For 10 point defects in crystals that contain nitrogen I computed the change in volume per atom and distance to the site's neighbours with PET-OMAD-S in UPET 0.3.1, and the results are collected in the table below.

| crystal | crystal structure | defect | change in volume (%) | mean distance to neighbours (Å) |
|---|---|---|---|---|
| AlGa5N6 | P3m1 | 16.7% O | 2.4 | 2.01 |
| TiN | I4/mmm | 25% C, −0.75% biaxial strain in the (001) plane | 0.9 | 2.08 |
| HfWN | P31m | 11.1% C | 0.4 | 2.17 |
| Zr2AlN | P6_3/mmc | 6.25% Hf | -0.2 | 2.20 |
| Ti2CN | P-3m1 | 25% Hf | 6.2 | 2.22 |
| ScInN2 | R-3m | Zr-doped, cell of 32 atoms | -0.2 | 2.24 |
| ZnGeN2 | P3m1 | 11.1% Bi | 3.8 | 2.26 |
| NbN | NiAs type | 12.5% P | 6.5 | 2.34 |
| ZrHf2C2N | P3m1 | 5.56% Sn, +2.4% biaxial strain in the (0001) plane | 0.1 | 2.38 |
| Ba6NO3F2 | C2/m | K-doped, cell of 36 atoms | 0.2 | 2.91 |

K-doped Ba6NO3F2 has the largest distance to the site's neighbours in the table at 2.91 Å, while AlGa5N6 with 16.7% O has the smallest at 2.01 Å. In this table the distance to the site's neighbours and the change in volume per atom show no clear relation to each other. Zr-doped ScInN2 and ZnGeN2 with 11.1% Bi have nearly the same distance to the site's neighbours (2.24 Å and 2.26 Å), yet their change in volume per atom differs clearly, at -0.2 % and 3.8 %.